Below are the c-axis Drude plasma energy, basal-plane product of resistivity and mean free path, density of states near the Fermi level and mean nearest-neighbour distance of 7 crystals of space group P3m1. All values were calculated at the PBE level with VASP 6.6.1.

```
crystal  c-axis Drude plasma energy (eV)  basal-plane product of resistivity and mean free path (×10⁻¹⁶ Ω m²)  DOS within 0.2 eV of the Fermi level (states/eV per atom)  mean nearest-neighbour distance (Å)
AlCo2Cu                              5.1                                                                8.964                                                      0.860                               2.4894
NbW2CN2                              3.6                                                               12.070                                                      0.337                               2.1892
TaMoN                                7.0                                                                7.366                                                      0.642                               2.1446
CoCuPd                               5.6                                                                6.774                                                      1.064                               2.5642
Al3PN2                               2.0                                                               40.209                                                      0.111                               1.9782
FeCoPt                               5.0                                                                6.114                                                      1.153                               2.5093
CoPdGe                               4.2                                                                9.328                                                      0.876                               2.4841
```

Crystals with a larger mean nearest-neighbour distance tend to have a higher density of states near the Fermi level as well, although the trend is not strict. This does not hold for AlCo2Cu and CoPdGe. Although the mean nearest-neighbour distance of AlCo2Cu is larger (2.4894 Å compared with 2.4841 Å), its density of states near the Fermi level is lower (0.860 states/eV per atom compared with 0.876 states/eV per atom). At the upper end of the mean nearest-neighbour distance values is CoCuPd with 2.5642 Å. At the lower end is Al3PN2 with 1.9782 Å.